The table lists band gap and effective hole mass for 12 crystals that contain gallium, calculated with GLLB-SC in GPAW. Before these calculations, each structure was relaxed with PBE+D3(BJ). Mean atomic masses follow from the formulas, not from the calculations.

| crystal | mean atomic mass (u) | band gap (eV) | hole mass (mₑ) |
|---|---|---|---|
| GaInTeSe (Cm) | 98 | 0.76 | 0.224 |
| Ga4Se3S (P-6m2) | 68 | 1.53 | 0.324 |
| Ga2TeSe (Cm) | 87 | 1.29 | 0.349 |
| Ga2TeSe (P-6m2) | 87 | 0.50 | 0.136 |
| GaInSeS (P3m1) | 74 | 1.45 | 0.333 |
| GaSe (P6_3mc) | 74 | 1.51 | 0.269 |
| GaS (P6_3/mmc) | 51 | 2.59 | 0.471 |
| GaIn3Se3S (P3m1) | 85 | 1.07 | 0.240 |
| Ga2In6Se5S3 (P3m1) | 82 | 1.10 | 0.280 |
| Ga4SeS3 (P-6m2) | 57 | 2.25 | 0.432 |
| Ga4TeSe2S (P2/m) | 75 | 1.45 | 0.292 |
| GaInSe2 (P6_3mc) | 86 | 0.97 | 0.212 |

A larger band gap tends to go with a larger effective hole mass, with some exceptions. The trend does not hold for GaSe and Ga2TeSe (Cm). GaSe has the larger band gap, 1.51 eV against 1.29 eV, but its effective hole mass is smaller, 0.269 mₑ against 0.349 mₑ. The effective hole mass is largest for GaS (0.471 mₑ) and smallest for Ga2TeSe (P-6m2) (0.136 mₑ).